Crystals that contain tin: Young's modulus, Debye temperature, elastic constant C13 and elastic constant C33

The table below lists the Young's modulus, Debye temperature, elastic constant C13 and elastic constant C33 of 12 crystals that contain tin, calculated with GFN1-xTB in tblite.

```
crystal     structure  Young's modulus (GPa)  elastic Debye temperature (K)  C13 (GPa)  C33 (GPa)
Si5Ge4Sn3        P3m1                  74.14                         291.10         39        131
Si3Sn7            R3m                  54.40                         214.87         43        101
Si2Ge2Sn          R3m                  71.67                         287.58         44        124
Si3Ge3Sn2        P3m1                  49.19                         229.70         44        132
Si5Ge3Sn2         R3m                  81.48                         317.64         44        137
Ge5Sn7           P3m1                  36.47                         166.70         45        104
Si2GeSn3         P3m1                  58.78                         234.25         49        102
Si3Ge4Sn2C        R3m                  67.77                         274.67         55        132
Si5Sn3          P-4m2                  74.37                         298.83         59        102
Si2Sn           I-4m2                  78.13                         315.11         61        107
Si2Sn        I4_1/amd                  82.94                         324.81         62        113
Si5Sn           I-4m2                  94.26                         399.22         64        119
```

There is a general tendency for the Debye temperature to be higher in crystals whose Young's modulus is higher. The tendency does not hold for Si3Sn7 and Si3Ge3Sn2. Although the Young's modulus of Si3Sn7 is higher (54.40 GPa, compared with 49.19 GPa), its Debye temperature of 214.87 K is lower than the 229.70 K of Si3Ge3Sn2.

Of the crystals in the table, Si5Sn has the highest Debye temperature (399.22 K) and Ge5Sn7 the lowest (166.70 K). Averaged over the 7 crystals that contain germanium, the Debye temperature is 257.38 K. For the others the average is 310.57 K.